## Formation energy and band gap of selected crystals of space group I-4 that contain phosphorus

For 9 crystals of space group I-4 that contain phosphorus I calculated formation energy and band gap with PBE. The runs were done in VASP, and the results are in the table.

| crystal | formation energy (eV/atom) | band gap (eV) |
|---|---|---|
| Si2GeSnP4 | 0.08 | 0.000 |
| MgSi2GeP4 | −0.16 | 0.000 |
| InGe2BiP4 | 0.15 | 0.000 |
| ZnSi2GeP4 | −0.07 | 0.000 |
| In5AsP4 | −0.23 | 0.237 |
| KGe2BiP4 | 0.06 | 0.284 |
| Ga5AsP4 | −0.41 | 1.290 |
| Al5AsP4 | −0.60 | 1.582 |
| VBi2PO8 | −1.94 | 2.313 |

Band gap and formation energy run against each other here: a larger band gap mostly comes with a lower formation energy. KGe2BiP4 goes against this: its band gap is larger than that of MgSi2GeP4 (0.284 eV against 0.000 eV), yet its formation energy is higher (0.06 eV/atom against −0.16 eV/atom). 5 of the crystals contain germanium. Their mean band gap is 0.057 eV, compared with 1.356 eV for the rest.